## Table of density of states near the Fermi level and formation energy for crystals that contain tellurium

Calculated values of density of states near the Fermi level and formation energy are given below for 10 crystals that contain tellurium. All were obtained with rev-vdW-DF2 in Quantum ESPRESSO.

```
crystal	structure	DOS within 0.2 eV of the Fermi level (states/eV per atom)	formation energy (eV/atom)
PtMoTeSe3	P3m1	0.576	-0.160
PdPtTe4	P2/m	0.463	-0.317
Hf2TeSe2S	P3m1	0.349	-1.125
CdSnTeSe	Pm	0.197	-0.370
Sn3Te2Se4	P-3m1	0.277	-0.251
ZrTiTe4	P2/m	0.374	-0.798
WSnTe4	P2/m	0.518	0.019
PtReTe2Se2	Pm	0.542	-0.044
Ge2SnPbTe5	P3m1	0.518	-0.159
Sr2Zr2Te3Se3	Amm2	0.213	-1.311
```

A general tendency is seen: as the formation energy becomes higher, the density of states near the Fermi level mostly becomes higher too. The tendency does not hold for WSnTe4 compared with PtMoTeSe3. With formation energy values of 0.019 eV/atom and −0.160 eV/atom, their densities of states near the Fermi level are 0.518 states/eV per atom and 0.576 states/eV per atom, so the density of states near the Fermi level of WSnTe4 is lower. The tendency is also broken by CdSnTeSe and Hf2TeSe2S: the formation energy is higher for CdSnTeSe (−0.370 eV/atom) than for Hf2TeSe2S (−1.125 eV/atom), yet the density of states near the Fermi level of CdSnTeSe, 0.197 states/eV per atom, is lower than the 0.349 states/eV per atom found for Hf2TeSe2S. Among the 3 crystals that contain platinum, the density of states near the Fermi level averages 0.527 states/eV per atom, against 0.349 states/eV per atom among the others. Of the crystals listed, PtMoTeSe3 has the highest density of states near the Fermi level, at 0.576 states/eV per atom, and CdSnTeSe the lowest, at 0.197 states/eV per atom.